I calculated effective electron mass and band gap for 9 crystals of four elements with revPBE, using GPAW 26.7.0. The results are collected in the table below. The crystal structures were relaxed beforehand with PBE.

```
crystal	structure	electron mass (mₑ)	band gap (eV)
Zn2Cd2TeSe3	Pmm2	0.072	0.5
LaYCdO4	I4mm	0.697	1.0
Sc2AlBiO6	R-3	1.645	2.9
ScInCu2O4	P-3m1	0.476	0.6
BaSrMg4Sb4	P-3m1	0.361	0.9
Ca4LiGaAs4	Cm	0.141	0.3
Ga6SbAs2P3	C2	0.053	0.6
Zr2Rh2BiSb	R3m	1.675	1.1
NaCrSeS	R3m	0.457	1.0
```

Of all the crystals, Zr2Rh2BiSb has the largest effective electron mass, at 1.675 mₑ, and Ga6SbAs2P3 has the smallest, at 0.053 mₑ. As a rule, the effective electron mass is larger where the band gap is larger, though not in every case. This does not hold for Ga6SbAs2P3 and Ca4LiGaAs4. Although Ga6SbAs2P3 has the larger band gap (0.6 eV against 0.3 eV), its effective electron mass of 0.053 mₑ is smaller than that of Ca4LiGaAs4, 0.141 mₑ.